What follows is a table of 12 crystals that contain iron, each given with its density, net spin moment per atom and density of states near the Fermi level. None of these figures was measured: they come from calculations with PBEsol, carried out in VASP.

```
crystal      structure  density (g/cm³)  net moment per atom (μB)  DOS within 0.2 eV of the Fermi level (states/eV per atom)
Fe2Ni3Pt3         P4mm             14.4                       1.1                                                       0.92
Fe2CoPt2Ru3       Pmm2             13.9                       0.7                                                       1.20
FeCo2Ni4Pt       P-4m2             11.3                       1.1                                                       1.06
Fe2CoRu         P4/mmm              9.6                       1.8                                                       1.37
Fe3RuSn4            R3              9.6                       0.6                                                       0.96
FeCo2Ni          I-4m2              9.1                       1.6                                                       0.85
Fe2TeC          Pmc2_1              8.5                       0.2                                                       0.80
La2MnFeSi2       P-4m2              6.3                       0.3                                                       1.05
Sr2ZrFeO6        Fm-3m              5.8                       0.2                                                       0.36
CdFe2SiO6        P-3m1              5.5                       0.7                                                       0.44
SrFeCO2         P4/mmm              5.4                       0.3                                                       0.37
CsFeSb          P4/nmm              4.7                       0.0                                                       1.18
```

Among these crystals, Fe2CoRu has the largest net spin moment per atom, at 1.8 μB, and CsFeSb the smallest, at 0.0 μB. Read row by row, the table suggests that the net spin moment per atom mostly follows the density upward. The tendency does not hold everywhere. For Fe2CoPt2Ru3, the density is 13.9 g/cm³, above the 9.1 g/cm³ of FeCo2Ni, but the net spin moment per atom of Fe2CoPt2Ru3, 0.7 μB, is smaller than that of FeCo2Ni, 1.6 μB. Separating out the 4 crystals that contain cobalt gives an average net spin moment per atom of 1.3 μB for this group and 0.4 μB for all others.